Band gaps of crystals that contain indium from calculation

Calculations with HSE06 in the unnamed plane-wave code provided the band gaps of the 7 crystals that contain indium listed here. The structures used here had been relaxed with PBEsol in a previous step. Mean atomic masses are obtained from the chemical formula, not from the calculations.

```
crystal     structure  mean atomic mass (u)  band gap (eV)
InCuC2O6          R-3                    30          2.119
Al5In3N8           Pm                    37          2.828
InBN2             R3m                    38          1.909
Ga3InN4          P3m1                    48          1.863
Ti3InN          Pm-3m                    54          0.000
Al3InSb3As        R3m                    79          1.150
NaInTe2        I4/mcm                    98          1.286
```

Crystals with a higher mean atomic mass mostly have a smaller band gap. NaInTe2 does not follow this tendency: its mean atomic mass is higher than that of Ti3InN (98 u compared with 54 u), yet its band gap is larger (1.286 eV compared with 0.000 eV). The largest band gap belongs to Al5In3N8 (2.828 eV). The smallest belongs to Ti3InN (0.000 eV).